We calculated the lattice parameters a of 6 crystals of space group F-43m that contain nickel using CHGNet 0.3.0 as implemented in the chgnet package, and the results are collected in the following table. The column of mean atomic masses is derived from the formulas and is not a result of the calculations.

| crystal | mean atomic mass (u) | a (Å) |
|---|---|---|
| TiNi4SiO8 | 31 | 8.29 |
| LuNi4Sn | 88 | 6.98 |
| AlNi2Ag | 63 | 5.94 |
| Ni4SiGeO8 | 33 | 8.23 |
| TiAlNi4 | 52 | 6.63 |
| GaNiCuPd | 75 | 5.93 |

The lattice parameter a is largest for TiNi4SiO8 (8.29 Å) and smallest for GaNiCuPd (5.93 Å). The lattice parameter a tends to decrease as the mean atomic mass increases, so that crystals whose mean atomic mass is higher mostly show a smaller lattice parameter a. This trend does not hold for every pair, however. Of LuNi4Sn and AlNi2Ag, LuNi4Sn has the higher mean atomic mass (88 u against 63 u), yet its lattice parameter a (6.98 Å) is larger than that of AlNi2Ag (5.94 Å).